### The mean nearest-neighbour distance, elastic constant C11 and elastic constant C33 of crystals of space group P-3m1

Below you will find 10 crystals of space group P-3m1. Their mean nearest-neighbour distance, elastic constant C11 and elastic constant C33 were calculated with MACE-MPA-0, and MACE 0.3.16 was the program used.

| crystal | mean nearest-neighbour distance (Å) | C11 (GPa) | C33 (GPa) |
|---|---|---|---|
| K3IBr2 | 3.4108 | 19.75 | 19 |
| MgCdTe2 | 3.0219 | 71.10 | 81 |
| NaAu3Se2 | 2.6828 | 19.29 | 18 |
| CoNi3Cu2Sn6 | 2.5821 | 135.96 | 156 |
| SiGe | 2.4027 | 142.02 | 157 |
| AlInCu2O4 | 1.9173 | 172.79 | 378 |
| Ni3Ag2Au | 2.6459 | 216.51 | 251 |
| WMo3N4 | 2.1596 | 709.17 | 900 |
| TiCdAg2O4 | 2.0773 | 130.88 | 254 |
| YScFe2O6 | 2.0394 | 222.20 | 187 |

Looking down the column, K3IBr2 has the largest mean nearest-neighbour distance in the table (3.4108 Å), while AlInCu2O4 has the smallest (1.9173 Å). Next, compare elastic constant C33 and mean nearest-neighbour distance. In this table, a higher elastic constant C33 usually goes along with a smaller mean nearest-neighbour distance. Not every pair follows it. Compare Ni3Ag2Au and SiGe: the elastic constant C33 of Ni3Ag2Au is 251 GPa, that of SiGe is 157 GPa, but for the mean nearest-neighbour distance we find 2.6459 Å for Ni3Ag2Au and 2.4027 Å for SiGe, so the mean nearest-neighbour distance of Ni3Ag2Au is larger. For a further exception, take WMo3N4 and YScFe2O6. You would expect WMo3N4, with the higher elastic constant C33 of 900 GPa against 187 GPa, to follow the trend. Its mean nearest-neighbour distance, however, is larger: 2.1596 Å for WMo3N4 compared with 2.0394 Å for YScFe2O6.